**Calculated band gap and effective hole mass for crystals that contain zinc**

The table covers 7 crystals that contain zinc. Its columns give the band gap and effective hole mass, computed with LDA in GPAW 26.7.0. The geometries come from an earlier relaxation with PBEsol.

```
crystal             band gap (eV)  hole mass (mₑ)
ZnSe (zinc blende)            1.2            0.21
Mg2ZnCdSe4 (Pm)               1.2            0.28
Mg2ZnCdTe4 (Cm)               1.3            0.33
MgZnSe2 (P3m1)                1.5            0.31
MgZnSe2 (Pmn2_1)              1.7            0.35
ZnS (P6_3mc)                  2.0            0.38
Zn3BeS4 (P3m1)                2.5            0.48
```

Here effective hole mass and band gap mostly rise together. A larger effective hole mass usually comes with a larger band gap. Mg2ZnCdTe4 and MgZnSe2 (P3m1) break the pattern. With 0.33 mₑ against 0.31 mₑ, Mg2ZnCdTe4 has the larger effective hole mass. Its band gap of 1.3 eV is smaller than the 1.5 eV of MgZnSe2 (P3m1).